Maximum atomic spin moment and change in volume per atom in a set of point defects in crystals that contain oxygen

What follows is a table of 17 point defects in crystals that contain oxygen with their maximum atomic spin moment and change in volume per atom. None of the values is measured. All were calculated at the HSE06 level using the unnamed code.

```
crystal,crystal structure,defect,max. spin moment of an atom (μB),change in volume (%)
YCuO2,R-3m,"P-doped, cell of 52 atoms",0.279,1.9
Sr2SnO4,Cmce,"In-doped, cell of 28 atoms",0.328,1.1
LiTaO3,R3c,12.5% Ga,0.592,-0.2
VO2,P4_2/mnm,"Ti-doped, cell of 24 atoms",0.907,0.5
HfO2,P4_2/nmc,12.5% Co,3.313,-1.7
TiO2,I4_1/amd,"Y-doped, cell of 54 atoms",0.233,2.6
Ta2O5,Pmmn,12.5% Mn,2.631,-2.1
SiO2,Ibam,"H-doped, cell of 54 atoms",0.135,3.7
SnO2,rutile,12.5% Na,0.505,3.3
BaNiO2,Cmcm,25% Al,0.595,0.6
In2O3,R-3c,25% Cu,1.096,-7.0
Cu2GeO4,I4_1/amd,"Si-doped, cell of 28 atoms",0.762,-0.8
V2O5,C2/c,3.33% N,0.823,1.0
CdSnO3,Pnma,"Ga-doped, cell of 40 atoms",0.247,-1.1
Sc2Ge2O7,C2/m,"B-doped, cell of 33 atoms",0.618,-3.1
Al2O3,Pbcn,"Sn-doped, cell of 40 atoms",0.227,3.5
BaSc2Se4O12,P-1,"Fe-doped, cell of 38 atoms",3.029,-1.2
```

- The change in volume per atom and the maximum atomic spin moment tend to run against each other. Where the change in volume per atom is larger, the maximum atomic spin moment is mostly smaller.
- One exception is V2O5 with 3.33% N compared with Ga-doped CdSnO3. Although the change in volume per atom of V2O5 with 3.33% N is larger, at 1.0 % against -1.1 %, its maximum atomic spin moment of 0.823 μB is larger than the 0.247 μB of Ga-doped CdSnO3.
- No crystal in the table exceeds H-doped SiO2 in change in volume per atom, which reaches 3.7 % there, and none falls below In2O3 with 25% Cu, at -7.0 %.